Calculated density, volume per atom and band gap of crystals that contain sulfur

The table lists the density, volume per atom and band gap of 7 crystals that contain sulfur, as calculated with HSE06+D3(BJ) in the unnamed code. The mean atomic mass in the table is not a result of the calculations but follows from the formula.

```
crystal,structure,density (g/cm³),volume per atom (Å³),band gap (eV),mean atomic mass (u)
PH20C20S12O4F6,P-1,1.9,11.69,0.0,13.56
SnS2,P4_2/nmc,4.1,24.79,2.1,60.94
H3C4S2NO,P-1,1.8,12.33,1.9,13.20
Te2S,Fmmm,5.7,27.78,0.0,95.75
SnS2,CdI2 type,4.7,21.76,2.2,60.94
Ga2Se3S2,Cm,4.7,22.17,1.6,62.93
Ga4Se3S,Cm,5.0,22.87,1.8,68.48
```

The largest volume per atom in the table is found for Te2S (27.78 Å³), the smallest for PH20C20S12O4F6 (11.69 Å³). Where the mean atomic mass is higher, the volume per atom is mostly larger too. This tendency is not followed by Ga2Se3S2 and SnS2 (P4_2/nmc). Although Ga2Se3S2 has the higher mean atomic mass (62.93 u, compared with 60.94 u for SnS2 (P4_2/nmc)), its volume per atom of 22.17 Å³ is smaller than the 24.79 Å³ of SnS2 (P4_2/nmc).